Table of outward shift of the neighbours and defect formation energy for point defects in crystals that contain boron

The table lists the outward shift of the neighbours and defect formation energy of 17 point defects in crystals that contain boron, calculated with PET-OMat-S in UPET.

\begin{tabular}{lrrrr}
\hline
crystal & crystal structure & defect & mean outward shift of neighbours (Å) & defect formation energy (eV) \\
\hline
GaB6As & C2 & As-on-Ga antisite (site 1 of 2), cell of 32 atoms & 0.001 & -0.593 \\
FeNiB2 & C2/m & Fe-on-Ni antisite, cell of 24 atoms & -0.021 & -0.312 \\
MoB2 & P6\_3/mmc & B vacancy (site 3 of 3), cell of 47 atoms & -0.078 & 0.912 \\
Fe3CoB4 & Amm2 & B vacancy (site 1 of 3), cell of 23 atoms & -0.034 & 1.245 \\
B2SeC & R3m & B-on-C antisite, cell of 28 atoms & 0.025 & 1.515 \\
Cu4BN2Cl & P4/mmm & B vacancy, cell of 31 atoms & 0.734 & 1.559 \\
Ni20Sn3B6 & Fm-3m & B vacancy, cell of 28 atoms & 0.010 & 1.770 \\
AlB3As2P2 & R3m & Al-on-As antisite (4-fold site), cell of 32 atoms & 0.069 & 1.845 \\
GaB5As6 & Pmm2 & Ga-on-As antisite (site 3 of 4), cell of 24 atoms & 0.044 & 1.982 \\
InBSbP & R3m & In vacancy, cell of 27 atoms & -0.375 & 2.194 \\
B2PN & P3m1 & P vacancy, cell of 35 atoms & -0.112 & 2.406 \\
AlBP2 & R3m & Al vacancy, cell of 27 atoms & -0.322 & 2.420 \\
RuReB4 & P-6m2 & Ru vacancy, cell of 23 atoms & -0.042 & 3.843 \\
HfTiBN & R3m & Ti vacancy, cell of 27 atoms & -0.356 & 4.419 \\
MgTiB2O6 & R-3 & Mg-on-Ti antisite, cell of 40 atoms & 0.103 & 5.345 \\
Nb2CrB2 & P4/mbm & Nb vacancy, cell of 29 atoms & -0.029 & 5.490 \\
Al2B3N5 & Cm & N vacancy (site 5 of 5), cell of 29 atoms & 0.405 & 6.196 \\
\hline
\end{tabular}

The N vacancy in Al2B3N5 has the highest defect formation energy in the table (6.196 eV). The lowest belongs to the As-on-Ga antisite in GaB6As (−0.593 eV). Across these crystals, the defect formation energy gives no clear guide to the outward shift of the neighbours. For the 3 crystals that contain arsenic, the mean defect formation energy comes to 1.078 eV. For the others it comes to 2.786 eV.

Defect energies are given for neutral defects, with atoms exchanged with the pure elements.